Table of band gap and lattice parameter b for crystals of space group Pna2_1

We consider 9 crystals of space group Pna2_1. Their band gap and lattice parameter b were calculated with GPAW 26.7.0 at the PBE level and are listed below.

```
crystal  band gap (eV)  b (Å)
ZnSiN2           3.202   6.31
TiWC             0.000   6.03
CdP2             1.419   5.47
LiP5             1.244   6.70
VWC              0.000   5.95
WMoC             0.000   6.08
CO2              7.432   5.60
InAlN2           1.520   6.70
MgSiN2           3.968   6.51
```

Sorting the crystals by lattice parameter b gives no recognizable order in the band gap. For the 3 crystals that contain tungsten, the band gap averages 0.000 eV, against 3.131 eV for the other crystals.